Point defects in crystals that contain sulfur: gap between filled and empty levels, change in volume per atom and substitution energy

The table covers 8 point defects in crystals that contain sulfur. Each row gives the gap between filled and empty levels, change in volume per atom and substitution energy as calculated with PBE in VASP.

| crystal | crystal structure | defect | gap between filled and empty levels (eV) | change in volume (%) | substitution energy (eV) |
|---|---|---|---|---|---|
| Cu3BiS3 | P2_12_12_1 | Pb-doped, cell of 28 atoms | 0.00 | 0.051 | -0.3 |
| Zn2SeS | P-4m2 | Cd-doped, cell of 32 atoms | 1.40 | 1.650 | 0.4 |
| Pb2SeS | R-3m | Te-doped, cell of 28 atoms | 0.49 | 1.254 | 0.5 |
| ZrSiS | P4/nmm | Se-doped, cell of 24 atoms | 0.00 | 1.188 | 0.5 |
| Sn2SeS3 | R-3m | Te-doped, cell of 24 atoms | 0.35 | 2.605 | 0.6 |
| ZnHgTeS | Pmm2 | Ga-doped, cell of 32 atoms | 0.00 | 1.156 | 0.7 |
| Zn2Cd3HgS6 | Cm | In-doped, cell of 36 atoms | 0.00 | 1.050 | 0.7 |
| HfSnS4 | Imma | P-doped, cell of 24 atoms | 0.27 | 1.777 | 1.9 |

There is a tendency for the change in volume per atom to be larger where the gap between filled and empty levels is larger. Compare Cd-doped Zn2SeS with Te-doped Sn2SeS3: at 1.40 eV against 0.35 eV, the gap between filled and empty levels of Cd-doped Zn2SeS is larger, while its change in volume per atom of 1.650 % is smaller than the 2.605 % of Te-doped Sn2SeS3. Split the table into the 3 crystals that contain selenium and the others: the mean gap between filled and empty levels is 0.75 eV for the first group and 0.05 eV for the second. Defects are taken as neutral, and atoms removed or added are exchanged with the pure elements.